Crystals of space group I-42m that contain oxygen: calculated density and mean nearest-neighbour distance

I calculated the density and mean nearest-neighbour distance of 14 crystals of space group I-42m that contain oxygen with PET-OMat-S in UPET and list the results in the table below. Unlike the other columns, the mean atomic mass requires no calculation and is derived from the formula alone.

```
crystal,density (g/cm³),mean atomic mass (u),mean nearest-neighbour distance (Å)
ZrHf3O8,9.222,62.89,2.0617
BaSn2PbO6,7.834,67.79,2.2228
Zr3HfO8,6.994,48.35,2.0706
LuYAl2O6,6.780,41.38,1.9674
LaYGa2O6,6.573,46.33,2.0668
Be3HgO4,6.532,36.45,1.7695
VCu3O4,5.304,38.20,1.8919
KLaTi2O6,5.053,36.97,2.1038
MgZn3O4,4.781,35.56,1.9947
SrCaTi2O6,4.471,31.94,2.0839
Li2FeSiO4,3.146,20.23,1.7869
Li3NbO4,3.118,22.22,1.9288
Li3VO4,2.570,16.97,1.8384
Li3PO4,2.433,14.47,1.7180
```

I find the highest density for ZrHf3O8 and the lowest for Li3PO4, at 9.222 g/cm³ and 2.433 g/cm³ respectively. As a rule, though not without exceptions, the crystals with a higher density are also those whose mean atomic mass is higher.

An exception: ZrHf3O8 has a higher density than BaSn2PbO6 (9.222 g/cm³ against 7.834 g/cm³), yet its mean atomic mass of 62.89 u is lower than the 67.79 u of BaSn2PbO6. The atoms of BaSn2PbO6 occupy more room than those of ZrHf3O8 (14.4 Å³ against 11.3 Å³ per atom). Because density is the mean atomic mass divided by the volume per atom, this is why BaSn2PbO6 is less dense, in spite of its heavier atoms. Averaged over the 4 crystals that contain lithium, the density is 2.817 g/cm³. The remaining crystals average 6.354 g/cm³.